## Densities of states near the Fermi level in crystals of two elements

Calculations with PBEsol in Elk gave the densities of states near the Fermi level of 17 crystals of two elements. The table shows the results. Before these calculations, the structures were relaxed with a different method, PBE. The mean atomic mass is set by the formula of each crystal. The calculations do not affect it.

| crystal | mean atomic mass (u) | DOS within 0.2 eV of the Fermi level (states/eV per atom) |
|---|---|---|
| Ti4H5 (P-42m) | 22 | 0.577 |
| SiGe2 (fluorite) | 58 | 0.519 |
| NbW5 (Cmmm) | 169 | 0.430 |
| NaTl (Fd-3m) | 114 | 0.405 |
| TaC (rock salt) | 96 | 0.321 |
| Cu3Au (Cu3Au type) | 97 | 0.311 |
| InAu2 (P6_3/mmc) | 170 | 0.284 |
| Zn5Sb (R32) | 75 | 0.284 |
| NaIn (Fd-3m) | 69 | 0.265 |
| SnP (I4mm) | 75 | 0.259 |
| LiAu (CsCl type) | 102 | 0.241 |
| Zn5Ge (R32) | 67 | 0.225 |
| ZrC (rock salt) | 52 | 0.156 |
| WC (WC type) | 98 | 0.148 |
| CaGa2 (P6_3/mmc) | 60 | 0.145 |
| Si3C (P-4m2) | 24 | 0.131 |
| TaN (WC type) | 97 | 0.036 |

In this table, the density of states near the Fermi level of Ti4H5 is the highest, at 0.577 states/eV per atom. That of TaN is the lowest, at 0.036 states/eV per atom. We find no clear link between the density of states near the Fermi level and the mean atomic mass here.